**A comparison of longitudinal speed of sound and electronic permittivity across crystals that contain germanium**

This section turns to 17 crystals that contain germanium, whose longitudinal speed of sound and electronic permittivity were computed with PBEsol as implemented in the unnamed plane-wave code and are listed in the table that follows.

| crystal | structure | longitudinal speed of sound (km/s) | electronic relative permittivity |
|---|---|---|---|
| Zn4Si3GeO12 | R3 | 8.5 | 4.226 |
| Mg2GeSnO6 | R3 | 7.2 | 3.829 |
| MgZnSiGeP4 | I-4 | 6.4 | 10.430 |
| MgCdGe2P4 | I-4 | 5.5 | 11.123 |
| Ge2SnC3 | Imm2 | 7.2 | 8.695 |
| Al2Ga2GeO8 | C2/m | 7.7 | 3.587 |
| Si2GeSn3N8 | Pm | 6.5 | 5.539 |
| Zn4SiGe3O12 | R3 | 7.7 | 4.621 |
| TiZn2GeO6 | R3 | 7.5 | 5.660 |
| Si4GeC5 | I-4 | 10.9 | 7.290 |
| SiGeN2O | P2_1 | 7.2 | 3.742 |
| Cd2SiGeN4 | I-4 | 6.6 | 6.254 |
| SrGa2Ge2O8 | P-3 | 5.5 | 3.060 |
| TaIrGe | half-Heusler | 4.8 | 18.408 |
| ZrGeO4 | Pmn2_1 | 7.9 | 4.987 |
| SrAl2Ge2O8 | P-3 | 6.1 | 2.817 |
| Zn2GeSnO6 | R3 | 5.9 | 4.680 |

Within this set, TaIrGe has the highest electronic permittivity, at 18.408, whereas SrAl2Ge2O8 has the lowest electronic permittivity, at 2.817. For the crystals considered here, knowing the longitudinal speed of sound says little about the electronic permittivity, as no consistent relation between them can be seen. For the 10 crystals that contain oxygen, the electronic permittivity averages 4.121, whereas for the remaining crystals it averages 9.677.